We calculate the minimum direct gap, electron affinity and ionisation energy of 11 films that contain cadmium with LDA in GPAW 26.7.0, and the table below gives the results. We relax the crystal structures with PBEsol before these calculations.

\begin{tabular}{lrrrrr}
\hline
crystal & crystal structure & film & minimum direct gap (eV) & electron affinity (eV) & ionisation energy (eV) \\
\hline
Cd3Ge5Pb2N10(11-20) & – & 8 Å, Pb at the surface & 0.52 & 4.448 & 4.95 \\
CdPbS2(100) & Pmn2\_1 & 7.7 Å & 1.51 & 3.984 & 5.48 \\
Cd2SeS(110) & P4/mmm & 5.5 Å & 1.43 & 5.004 & 5.51 \\
HgCdSe2(11-20) & P3m1 & 6.5 Å & 1.34 & 4.536 & 5.87 \\
MgCdS2(11-20) & P3m1 & 4.1 Å & 2.92 & 3.805 & 6.73 \\
MgZn2CdTe4(010) & Cm & 6.6 Å & 1.80 & 3.795 & 5.52 \\
ZnCdTe2(11-20) & R3m & 4.4 Å & 2.28 & 3.259 & 5.54 \\
CdS(110) & zinc blende & 8.3 Å & 1.52 & 4.665 & 6.19 \\
Cd2HgTe2Se(11-20) & P3m1 & 9.0 Å & 1.00 & 4.452 & 5.45 \\
MgZnCdTe3(10-10) & P6\_3mc & 7.7 Å & 1.63 & 3.946 & 5.57 \\
MgCdTe2(11-20) & P3m1 & 4.6 Å & 2.69 & 3.295 & 5.99 \\
\hline
\end{tabular}

Crystals with a higher ionisation energy mostly have a larger minimum direct gap as well. HgCdSe2(11-20) and MgZn2CdTe4(010) go against this tendency: HgCdSe2(11-20) has the higher ionisation energy (5.87 eV against 5.52 eV), yet its minimum direct gap is smaller, 1.34 eV against 1.80 eV. MgCdS2(11-20) has the highest ionisation energy in the table, 6.73 eV, and Cd3Ge5Pb2N10(11-20) has the lowest ionisation energy, 4.95 eV.